This table covers formation energy and minimum direct gap for 9 crystals that contain magnesium. The numbers come from calculations. They were run in ABINIT 10.8.3 with PBE+D3(BJ). The atomic mass values are not results of the calculations. They follow from the composition in the formula.

```
crystal	structure	mean atomic mass (u)	formation energy (eV/atom)	minimum direct gap (eV)
MgB2I8	P-3m1	96.5	-0.398	0.88
MgPbBr2Cl2	Cm	77.0	-1.506	3.68
MgHgBr2Cl2	Cm	75.9	-1.262	2.29
MgB2Br8	P-3m1	62.3	-0.756	2.15
Mg2PI	P3m1	51.6	-0.690	1.24
CaMgBr2Cl2	Cm	49.2	-2.136	4.47
MgSnO2	P4mm	43.8	-1.753	1.94
MgCl2	R-3m	31.7	-2.022	5.58
MgCl2	CdI2 type	31.7	-2.014	5.56
```

The minimum direct gap and the formation energy tend to move in opposite directions. A larger minimum direct gap usually comes with a lower formation energy. An exception is MgHgBr2Cl2 compared with MgSnO2. Its minimum direct gap is larger: 2.29 eV versus 1.94 eV. Its formation energy is higher: -1.262 eV/atom versus -1.753 eV/atom. The top value of the minimum direct gap belongs to MgCl2 (R-3m): 5.58 eV. The bottom value belongs to MgB2I8: 0.88 eV.